**Linear thermal expansion coefficient at 300 K, volume per atom, heat capacity at 300 K and Young's modulus of crystals of space group P-4m2**

For 9 crystals of space group P-4m2, the linear thermal expansion coefficient at 300 K, volume per atom, heat capacity at 300 K and Young's modulus given below were obtained from PBEsol calculations carried out in VASP.

```
crystal     linear thermal expansion at 300 K (×10⁻⁶/K)  volume per atom (Å³)  isobaric heat capacity at 300 K (J/(K·mol of atoms))  Young's modulus (GPa)
Nb2FeRuSb2                                         6.25                18.098                                                 23.28                 203.76
TaNbRu2Sb2                                         5.76                19.128                                                 23.56                 195.55
Al2PN                                              3.69                14.758                                                 19.03                 153.68
Sc2NiPdSb2                                         9.71                19.583                                                 23.78                 152.59
Be2SeS                                             6.41                15.511                                                 19.01                 145.25
Li2Al2SiGe                                        12.31                17.335                                                 21.70                 123.07
Ga3InP4                                            5.00                21.341                                                 22.13                 116.15
Zn2SO                                              6.07                15.190                                                 21.71                  94.19
Mg2AgAuSb2                                        15.00                22.476                                                 24.68                  64.52
```

Mg2AgAuSb2 and Al2PN mark the two ends of the volume per atom range, at 22.476 Å³ and 14.758 Å³ respectively. A larger volume per atom is, for most entries, accompanied by a higher heat capacity at 300 K. Compared with TaNbRu2Sb2, Ga3InP4 combines a larger volume per atom (21.341 Å³ versus 19.128 Å³) with a lower heat capacity at 300 K (22.13 J/(K·mol of atoms) versus 23.56 J/(K·mol of atoms)), contrary to the tendency stated above.